Using PBE as implemented in VASP, we computed the density of states near the Fermi level and volume per atom of 11 crystals that contain titanium. The table below summarizes these values.

| crystal | structure | DOS within 0.2 eV of the Fermi level (states/eV per atom) | volume per atom (Å³) |
|---|---|---|---|
| Ti3VCN3 | Amm2 | 0.432 | 9.489 |
| ZrTi3N4 | R-3m | 0.411 | 10.233 |
| Hf2Ti2MoN5 | Imm2 | 0.498 | 10.595 |
| Zr2TiN3 | P-3m1 | 0.357 | 11.309 |
| LaTiSO6 | P312 | 0.439 | 12.470 |
| TiTa5N3 | Cm | 0.318 | 13.276 |
| Ti2Ta2NbCo5 | P4/mmm | 1.226 | 13.716 |
| Ti2TaCo3Ge3 | Amm2 | 0.749 | 13.933 |
| Ti2NiMo3 | Cm | 1.156 | 15.308 |
| TiPtSi2 | P2_1/m | 0.375 | 15.794 |
| TiTaAl6 | C2/m | 0.319 | 15.929 |

Of all the entries, TiTaAl6 reaches the largest volume per atom, 15.929 Å³, whereas Ti3VCN3 shows the smallest, 9.489 Å³. The data give no clear sign that the density of states near the Fermi level depends on the volume per atom in this set. For the 5 crystals that contain nitrogen, the mean volume per atom comes to 10.980 Å³, against 14.525 Å³ for all others. The calculations do not establish that every crystal listed here can be made, and a few of them exist only on paper.